### Calculated electron affinity, ionisation energy and minimum direct gap of films with (11-20) faces

The table below lists the electron affinity, ionisation energy and minimum direct gap of 8 films with (11-20) faces. All values were calculated with PBE0@PBE in GPAW 26.7.0. The calculations were performed on crystal structures previously relaxed with PBEsol.

| crystal | crystal structure | film | electron affinity (eV) | ionisation energy (eV) | minimum direct gap (eV) |
|---|---|---|---|---|---|
| Mg3P2(11-20) | P-3m1 | 12.4 Å | 2.8 | 5.0 | 2.3 |
| Si(11-20) | P6_3/mmc | 15.3 Å, H-capped | 3.1 | 5.2 | 2.4 |
| BeCdSeS(11-20) | R3m | 5.8 Å | 3.1 | 7.0 | 3.9 |
| RbKCl2(11-20) | R-3m | 9.0 Å | 0.8 | 7.2 | 6.3 |
| CdZnS2(11-20) | P3m1 | 5.9 Å | 3.1 | 7.2 | 4.1 |
| MgZnO2(11-20) | P3m1 | 6.5 Å | 2.9 | 7.7 | 4.8 |
| Ca2BrCl3(11-20) | P-6m2 | 4.7 Å | 1.3 | 8.1 | 6.7 |
| Al2O3(11-20) | R-3c | 7.2 Å | 2.9 | 8.7 | 5.8 |

The ionisation energy and the minimum direct gap mostly move in the same direction. A crystal with a higher ionisation energy usually also has a larger minimum direct gap. One exception: MgZnO2(11-20) has a higher ionisation energy than RbKCl2(11-20) (7.7 eV against 7.2 eV), while the minimum direct gap of MgZnO2(11-20) is smaller (4.8 eV against 6.3 eV). The minimum direct gap ranges from 2.3 eV for Mg3P2(11-20) to 6.7 eV for Ca2BrCl3(11-20).